A table of 6 sheets that contain gallium is given below, with the electron affinity, band gap and ionisation energy of each. These quantities were computed with r2SCAN, and VASP was used for the calculations. For the relaxation of the crystal structures, which was done before these calculations, PBE+D3(BJ) had been used.

<table>
<tr><th>crystal</th><th>form</th><th>electron affinity (eV)</th><th>band gap (eV)</th><th>ionisation energy (eV)</th></tr>
<tr><td>LiGaCl4</td><td>3 layers</td><td>4.3</td><td>3.804</td><td>8.15</td></tr>
<tr><td>GaSe</td><td>turned 180°, Se over Ga</td><td>3.8</td><td>1.972</td><td>5.75</td></tr>
<tr><td>GaS</td><td>4 layers</td><td>3.9</td><td>2.069</td><td>6.00</td></tr>
<tr><td>Ga4Te2SeS</td><td>single layer</td><td>4.0</td><td>1.779</td><td>5.77</td></tr>
<tr><td>Ga4TeSe3</td><td>2 layers</td><td>4.1</td><td>1.562</td><td>5.68</td></tr>
<tr><td>Ga2SeS</td><td>2 layers</td><td>3.7</td><td>2.179</td><td>5.85</td></tr>
</table>

For LiGaCl4, the band gap is largest in the table, at 3.804 eV. For Ga4TeSe3, it is smallest, at 1.562 eV. In general, the ionisation energy tends to be higher where the band gap is larger. This is a tendency, not a strict rule. The trend does not hold everywhere. Compared with Ga4Te2SeS, GaSe has a larger band gap (1.972 eV against 1.779 eV), but its ionisation energy is lower (5.75 eV against 5.77 eV).